### Hydrogen interstitials: density of states near the Fermi level and defect formation energy

Here are 16 hydrogen interstitials with their density of states near the Fermi level and defect formation energy. The values come from PBEsol calculations run in Quantum ESPRESSO 7.5.

| crystal | crystal structure | defect | DOS within 0.4 eV of the Fermi level (states/eV per atom) | defect formation energy (eV) |
|---|---|---|---|---|
| Y3Au2 | P4/mbm | H interstitial, cell of 31 atoms | 1.0 | -0.92 |
| CoNi3 | Cu3Au type | H interstitial, cell of 33 atoms | 1.3 | 0.01 |
| Fe | bcc | H interstitial, cell of 33 atoms | 0.9 | 0.12 |
| PtRh | R-3m | H interstitial, cell of 33 atoms | 1.5 | 0.20 |
| Cr2FeS4 | spinel | H interstitial, cell of 29 atoms | 0.5 | 0.29 |
| ZrAl6W | C2/m | H interstitial, +1% biaxial strain in the (001) plane, cell of 25 atoms | 0.3 | 0.32 |
| Cr | bcc | H interstitial, cell of 33 atoms | 0.8 | 0.49 |
| ZrHfN2 | P-6m2 | H interstitial, cell of 37 atoms | 0.2 | 0.56 |
| AlNi | CsCl type | H interstitial, cell of 33 atoms | 0.4 | 0.60 |
| SnSb | rock salt | H interstitial, cell of 33 atoms | 0.5 | 0.83 |
| NiB | Cmcm | H interstitial, cell of 25 atoms | 0.3 | 1.37 |
| ZrTa2C3 | P-3m1 | H interstitial, cell of 25 atoms | 0.3 | 1.40 |
| WSi2 | I4/mmm | H interstitial, cell of 28 atoms | 0.1 | 1.43 |
| HfN | I4/mmm | H interstitial, −1% biaxial strain in the (001) plane, cell of 33 atoms | 0.3 | 1.53 |
| ZrTi2N3 | I4/mmm | H interstitial, cell of 31 atoms | 0.4 | 1.74 |
| HfTiN2 | P2/m | H interstitial, cell of 25 atoms | 0.4 | 1.80 |

Of all the crystals listed, the H interstitial in HfTiN2 has the highest defect formation energy and the H interstitial in Y3Au2 the lowest defect formation energy: 1.80 eV and -0.92 eV, respectively. The defect formation energy and the density of states near the Fermi level tend to move in opposite directions here. Where the defect formation energy is higher, the density of states near the Fermi level is usually lower.

The H interstitial in ZrTi2N3 and the H interstitial in ZrHfN2 go against it. The defect formation energy of the H interstitial in ZrTi2N3 is higher than that of the H interstitial in ZrHfN2 (1.74 eV and 0.56 eV), but the density of states near the Fermi level of the H interstitial in ZrTi2N3 is higher: 0.4 states/eV per atom compared with 0.2 states/eV per atom. Likewise for the H interstitial in SnSb and the H interstitial in ZrAl6W, the defect formation energy is higher for the H interstitial in SnSb (0.83 eV, compared with 0.32 eV for the H interstitial in ZrAl6W), and still the density of states near the Fermi level of the H interstitial in SnSb is higher (0.5 states/eV per atom, compared with 0.3 states/eV per atom). The 4 crystals that contain nitrogen have a mean defect formation energy of 1.41 eV. The rest come to 0.51 eV. The defects are neutral, and their energies refer to atoms exchanged with the pure elements.